**Values of mean nearest-neighbour distance and surface energy for films that contain palladium**

With MEAM in LAMMPS, the mean nearest-neighbour distance and surface energy were calculated for 14 films that contain palladium, and the table collects the results.

```
crystal       crystal structure    film  mean nearest-neighbour distance (Å)  surface energy (J/m²)
Pd8Mo(110)               I4/mmm  11.6 Å                                2.723                    1.6
FePd3(110)                 Pmmm   8.9 Å                                2.688                    1.7
Ti2Pd(100)               I4/mmm   7.7 Å                                2.679                    2.9
FePd(10-10)           NiAs type   6.9 Å                                2.636                    1.8
CoPd(11-20)             WC type   5.3 Å                                2.553                    2.0
Ni3Pd(100)                 Pmmn   6.2 Å                                2.535                    1.5
Co2Pd(100)                 Immm   6.5 Å                                2.534                    2.2
NiPd(100)                  C2/m   4.3 Å                                2.530                    1.5
Co3Pd2(001)                C2/m   8.2 Å                                2.527                    2.2
CuPd(110)             CsCl type  14.7 Å                                2.516                    1.5
Ni5Pd2(100)                C2/m   8.0 Å                                2.506                    1.9
Co3Pd(110)                 Pmmm   8.3 Å                                2.477                    2.0
Ni4Pd(10-11)               R-3m   4.5 Å                                2.462                    1.8
Co6Pd(100)                 C2/m   3.9 Å                                2.376                    2.2
```

No clear relation between mean nearest-neighbour distance and surface energy emerges from the table. Nearly equal in mean nearest-neighbour distance (2.530 Å and 2.527 Å), NiPd(100) and Co3Pd2(001) differ clearly in surface energy (1.5 J/m² and 2.2 J/m²). Of the crystals listed, Pd8Mo(110) has the largest mean nearest-neighbour distance, at 2.723 Å, and Co6Pd(100) the smallest mean nearest-neighbour distance, at 2.376 Å.